**Computed density of states near the Fermi level and work function of films with (100) faces**

Calculations with TM, run in VASP 6.6.1, gave the density of states near the Fermi level and work function of 10 films with (100) faces, which are listed in the table. Before these calculations, the structures were relaxed with r2SCAN.

| crystal | crystal structure | film | DOS within 0.2 eV of the Fermi level (states/eV per atom) | work function (eV) |
|---|---|---|---|---|
| ZnGaCuIr(100) | I-4m2 | 9.5 Å | 0.35 | 4.526 |
| HfNbO4(100) | P-42_1m | 4.8 Å | 0.37 | 3.744 |
| Hf2TiN3(100) | P2_1/m | 10.8 Å | 0.41 | 3.979 |
| LaCuAuGe2(100) | I-4m2 | 8.5 Å | 0.45 | 3.919 |
| Sc2AlSi2(100) | P4/mbm | 19.6 Å | 0.45 | 3.571 |
| Al4CoNiRu2(100) | I4/mmm | 10.4 Å | 0.62 | 4.859 |
| Ta2Ni3(100) | P4/nmm | 9.4 Å | 0.86 | 4.301 |
| NbAl3(100) | I4/mmm | 3.8 Å | 0.92 | 4.210 |
| Zr2Sb(100) | I4/mmm | 10.2 Å | 1.07 | 3.626 |
| Pd8Mo(100) | I4/mmm | 8.2 Å | 1.22 | 4.898 |

Comparing the work function with the density of states near the Fermi level gave no clear pattern for the crystals in the table. The density of states near the Fermi level ranged from 0.35 states/eV per atom for ZnGaCuIr(100) to 1.22 states/eV per atom for Pd8Mo(100), so these two crystals had the lowest and the highest density of states near the Fermi level in the set.